For 18 crystals with the Heusler structure, the table gives the lattice parameter a and elastic constant C12 as calculated with MACE-MPA-0 using MACE.

```
crystal  a (Å)  C12 (GPa)
GaCo2Re   5.85     250.44
FePd2Pt   6.24     207.44
TiTaRu2   6.24     186.67
MnRh2Sn   6.30     177.89
Al2NiW    6.00     169.80
Ni2AuGe   6.00     161.19
HfPt2Sn   6.66     160.61
ZnNi2Ge   5.83     144.29
ZrCu2Au   6.32     130.36
MnInNi2   6.08     121.52
LiCrRu2   5.82     119.55
Au2PdSn   6.68     114.73
AgPd2Sn   6.51     105.80
ZrCu2Hg   6.42     104.60
ZrCdCu2   6.43      94.12
Lu2MgIn   7.40      47.75
CsNa2Bi   8.28      12.88
CsNa2Sb   8.08       8.40
```

Where the lattice parameter a is larger, the elastic constant C12 is usually lower. Compared with LiCrRu2, MnRh2Sn has the larger lattice parameter a (6.30 Å against 5.82 Å) and still the higher elastic constant C12 (177.89 GPa against 119.55 GPa).

Likewise, FePd2Pt does not follow the tendency relative to ZnNi2Ge. Its lattice parameter a is larger (6.24 Å against 5.83 Å), and its elastic constant C12 is nevertheless higher (207.44 GPa against 144.29 GPa). At 250.44 GPa, the elastic constant C12 of GaCo2Re is the highest in the table. That of CsNa2Sb, at 8.40 GPa, is the lowest.